**Mean nearest-neighbour distance and band gap for a set of crystals of four elements**

The table lists mean nearest-neighbour distance and band gap for 15 crystals of four elements. All values were calculated with r2SCAN in GPAW.

```
crystal,mean nearest-neighbour distance (Å),band gap (eV)
V2W2B3C (Cm),2.03,0.00
Al4AsPN2 (I-42m),2.08,0.00
Cs2ZrZn3F12 (R-3m),2.11,4.40
YScAlN3 (Imm2),2.16,0.97
Al2BAsP2 (I-4m2),2.24,1.01
Li2CdGeS4 (Pmn2_1),2.31,2.80
CoNi2PdSi8 (Cm),2.32,0.00
MgZn3Se2S2 (Cmm2),2.39,2.40
Zn4TeSeS2 (Cm),2.39,1.48
Na2SrSiS4 (I-42m),2.40,3.56
Ti2WSi2Ge4 (C2),2.59,0.00
Mg4Te2SeS (P3m1),2.60,2.34
VMoSiGe3 (Cm),2.62,0.00
LiAgPtSn (F-43m),2.79,0.00
Tl2AgBiCl6 (Fm-3m),2.87,2.05
```

The band gap and the mean nearest-neighbour distance vary independently of each other in this set, as far as can be seen. Of all entries, Tl2AgBiCl6 has the largest mean nearest-neighbour distance (2.87 Å) and V2W2B3C the smallest (2.03 Å).